Table of crystals that contain lead with minimum optical phonon frequency and effective electron mass

The following table holds calculated minimum optical phonon frequency and effective electron mass for 11 crystals that contain lead. The unnamed code was used with PBEsol for all of them.

```
crystal       structure  min. optical phonon at Γ (cm⁻¹)  electron mass (mₑ)
Ti2SnPb3O9         Pmm2                             39.1                0.58
CaHf2PbO6          Imm2                            -46.7                0.52
MgPb2TeO6         Fm-3m                           -117.3                0.47
SiGe2PbO8          P3m1                           -175.6                0.41
RbPbI3             Cmcm                             19.3                0.40
Ba2ZrPbO6         Fm-3m                           -104.1                0.37
ZrSnPb2O6        P4/mmm                           -119.7                0.28
Hf3SnPb2O9        P-3m1                           -144.2                0.27
Cs2Pb2Br3Cl3       Pmmm                            -30.3                0.20
Zn3PbTe4         P6_3mc                             23.1                0.15
CsKPb2I6         P4/mmm                            -47.8                0.15
```

No crystal in the table has a minimum optical phonon frequency above that of Ti2SnPb3O9, which is 39.1 cm⁻¹. No crystal has one below that of SiGe2PbO8, which is -175.6 cm⁻¹. Compare the effective electron mass with the minimum optical phonon frequency. No clear pattern appears. 7 crystals in the table contain oxygen. Their mean minimum optical phonon frequency is -95.5 cm⁻¹. The mean for the others is -8.9 cm⁻¹. Check the phonon table for negative frequencies. Each one stands for an imaginary frequency. Their presence means that this form of the structure is not stable. Calculations of this kind do not show whether all of these crystals can be made. Some of them exist only on paper.